**Computed surface energy and mean nearest-neighbour distance for a set of films that contain gallium**

The 14 films that contain gallium below are listed with their surface energy and mean nearest-neighbour distance, computed by MACE-MPA-0 in MACE.

| crystal | crystal structure | film | surface energy (J/m²) | mean nearest-neighbour distance (Å) |
|---|---|---|---|---|
| GaRu3(100) | I4/mmm | 3.7 Å | 2.0 | 2.58 |
| MnGaNi2(100) | I4/mmm | 7.6 Å | 1.8 | 2.50 |
| Ga2SiGeO7(010) | Cm | 12.4 Å | 1.3 | 1.75 |
| Ga6AsP5(100) | C2 | 17.6 Å | 0.7 | 2.37 |
| Ga3As2P(100) | I-4m2 | 5.9 Å | 0.6 | 2.40 |
| AlGa2In2P5(11-20) | R3m | 4.0 Å | 0.6 | 2.37 |
| AlGaIn3As5(11-20) | R3m | 8.4 Å | 0.5 | 2.54 |
| ZnGa2S4(101) | I-42m | 9.3 Å | 0.5 | 2.24 |
| Ga3AsPN(010) | Cm | 3.7 Å | 0.4 | 2.04 |
| GaInAsN(11-20) | P3m1 | 7.6 Å | 0.4 | 2.10 |
| Ga2SbAs(11-20) | R3m | 8.3 Å | 0.4 | 2.52 |
| GaInO3(100) | C2/m | 6.3 Å | 0.4 | 1.94 |
| GaInSb2(010) | Cm | 11.6 Å | 0.3 | 2.92 |
| NbGaO4(010) | Cmmm | 6.7 Å | 0.2 | 1.95 |

No clear relation between surface energy and mean nearest-neighbour distance appears in this table.